**Calculated volume per atom and formation energy of crystals that contain selenium**

For 10 crystals that contain selenium, this entry gives volume per atom and formation energy as obtained from rev-vdW-DF2 calculations in VASP 6.6.1.

| crystal | structure | volume per atom (Å³) | formation energy (eV/atom) |
|---|---|---|---|
| TaW3Se3S5 | P3m1 | 19.267 | -0.8491 |
| Nb2W2TeSe4S3 | Cm | 20.900 | -0.7820 |
| VWMo2Se8 | Pmm2 | 20.336 | -0.6486 |
| GaIn2SeS3 | P3m1 | 25.173 | -0.5464 |
| Ga2In4Se9 | C2/m | 25.620 | -0.4552 |
| WMoTe2Se2 | P3m1 | 22.814 | -0.3620 |
| Pt2Sn2Se7S | P3m1 | 22.890 | -0.3609 |
| GeBi2Sb2Se7 | P-3m1 | 27.068 | -0.3157 |
| WMoTe3Se | C2/m | 24.309 | -0.2558 |
| Zn4SnTe4Se | P4mm | 26.709 | -0.0181 |

In most cases, a crystal whose formation energy is higher also has a larger volume per atom. WMoTe2Se2 runs against this tendency: its formation energy of -0.3620 eV/atom is higher than that of GaIn2SeS3 (-0.5464 eV/atom), yet its volume per atom, 22.814 Å³, is smaller than the 25.173 Å³ of GaIn2SeS3. Among the 5 crystals that contain tungsten, the volume per atom averages 21.525 Å³. The remaining crystals average 25.492 Å³. As with all calculations of this kind, the results do not show whether each crystal can be made, and some exist only on paper.